The table lists the band gap, density and mean nearest-neighbour distance of 8 crystals that contain oxygen, calculated with PBE in Quantum ESPRESSO. No calculation is needed for the mean atomic mass, which is determined by the formula.

| crystal | structure | band gap (eV) | density (g/cm³) | mean nearest-neighbour distance (Å) | mean atomic mass (u) |
|---|---|---|---|---|---|
| SiGeCO6 | P2 | 4.237 | 3.1 | 1.5041 | 23.2 |
| YScO3 | cubic perovskite | 2.391 | 4.7 | 2.1717 | 36.4 |
| BaPbSO | R3m | 1.964 | 6.5 | 2.7581 | 98.1 |
| Ag3SbO4 | P-43n | 0.000 | 6.6 | 2.1012 | 63.7 |
| ScTaO4 | Cmmm | 2.646 | 6.6 | 2.0071 | 48.3 |
| YTaO4 | P2_1 | 3.242 | 7.6 | 2.0384 | 55.6 |
| HfGeO4 | P4/mmm | 0.000 | 8.5 | 2.1405 | 52.5 |
| LuTaO4 | Pc | 3.741 | 9.6 | 1.9579 | 70.0 |

On the whole, the band gap tends to be smaller where the mean nearest-neighbour distance is larger. The tendency does not hold for YScO3 and Ag3SbO4. Although YScO3 has a larger mean nearest-neighbour distance (2.1717 Å, against 2.1012 Å for Ag3SbO4), its band gap of 2.391 eV is larger than the 0.000 eV of Ag3SbO4.

A similar mean nearest-neighbour distance does not guarantee a similar band gap: YScO3 and HfGeO4 have a mean nearest-neighbour distance of 2.1717 Å and 2.1405 Å, but a band gap of 2.391 eV and 0.000 eV. The mean nearest-neighbour distance ranges from 1.5041 Å for SiGeCO6 to 2.7581 Å for BaPbSO.